### Results for films that contain lithium: electron affinity, minimum direct gap and ionisation energy

Calculations with HSE06@PBE, carried out in GPAW, gave the electron affinity, minimum direct gap and ionisation energy of 15 films that contain lithium shown in the table. Structural relaxation had been carried out beforehand with PBEsol, and those structures were used without change.

| crystal | crystal structure | film | electron affinity (eV) | minimum direct gap (eV) | ionisation energy (eV) |
|---|---|---|---|---|---|
| Sr2Li2TeC(100) | Pmn2_1 | 8.2 Å | 2.1 | 0.65 | 2.78 |
| Li6SbAs(10-10) | R-3m | 6.5 Å | 2.6 | 1.09 | 3.68 |
| Li2SnN2(10-11) | P-3m1 | 10.0 Å | 2.1 | 1.91 | 3.95 |
| Li3N(11-20) | P6/mmm | 12.6 Å | 2.7 | 2.06 | 4.38 |
| Li2O(111) | antifluorite | 13.2 Å | 0.9 | 4.32 | 5.21 |
| LiAsSe2(110) | C2/m | 10.8 Å | 4.5 | 0.95 | 5.40 |
| NaLiAl2O4(010) | C2/m | 4.3 Å | 2.2 | 4.06 | 6.26 |
| LiYS2(11-20) | R-3m | 3.9 Å | 2.2 | 4.28 | 6.34 |
| LiInSe2(110) | I-42d | 6.3 Å | 3.6 | 2.74 | 6.37 |
| Li2HIO(001) | Pnma | 6.5 Å | 1.8 | 4.94 | 6.68 |
| LiGaS2(10-10) | P-3m1 | 12.2 Å | 4.5 | 2.49 | 6.85 |
| Li2SnO3(100) | Cmc2_1 | 15.1 Å | 3.6 | 3.85 | 7.48 |
| Li2GeO3(100) | Cmc2_1 | 14.4 Å | 2.0 | 5.59 | 7.58 |
| LiCl(110) | – | 7 Å, Li at the surface | 1.4 | 6.39 | 7.78 |
| LiNbO3(0001) | R-3 | 14.2 Å | 2.0 | 5.94 | 7.91 |

When the crystals were compared pairwise, the one with the higher ionisation energy usually also had the larger minimum direct gap. The trend was broken by LiGaS2(10-10) and Li2O(111): although the ionisation energy was higher for LiGaS2(10-10) (6.85 eV) than for Li2O(111) (5.21 eV), the minimum direct gap of LiGaS2(10-10) was smaller, at 2.49 eV against 4.32 eV. Averaged over the 6 crystals that contain oxygen, the minimum direct gap was 4.78 eV, whereas the average over the rest was 2.51 eV.